Calculated values of formation energy, band gap on the k-point mesh and net spin moment per atom are reported here for 9 crystals of space group C2/m. They were obtained with VASP 6.6.1 at the PBE+U level. Gaps under 0.1 eV are given as zero. Unlike the other columns, the mean atomic mass is obtained from the formula alone and not from the calculations.

| crystal | formation energy (eV/atom) | gap on the k-point mesh (eV) | mean atomic mass (u) | net moment per atom (μB) |
|---|---|---|---|---|
| Na3Mn6O13 | -1.823 | 0.0 | 28 | 0.86 |
| Mn3ZnAg4O8 | -1.260 | 0.0 | 49 | 0.69 |
| Na2V2NiF14 | -2.670 | 0.2 | 25 | 0.10 |
| LiFeSe2O8 | -1.428 | 2.0 | 29 | 0.42 |
| Na3Cr2CoO6 | -2.026 | 2.3 | 27 | 0.00 |
| LiTi2CoF11 | -3.368 | 2.4 | 25 | 0.20 |
| CoNiMo2O8 | -1.824 | 2.4 | 36 | 0.42 |
| KCrW2O8 | -2.220 | 3.3 | 49 | 0.25 |
| Ba2Mg2NiF10 | -3.696 | 5.8 | 38 | 0.13 |

Crystals with a larger net spin moment per atom generally also have a higher formation energy, although the trend is not without exceptions. The trend does not hold for LiTi2CoF11 and Na3Cr2CoO6. The net spin moment per atom is larger for LiTi2CoF11 (0.20 μB) than for Na3Cr2CoO6 (0.00 μB), but the formation energy of LiTi2CoF11, -3.368 eV/atom, is lower than the -2.026 eV/atom of Na3Cr2CoO6. Averaged over the 3 crystals that contain fluorine, the net spin moment per atom is 0.14 μB. For the other crystals the average is 0.44 μB.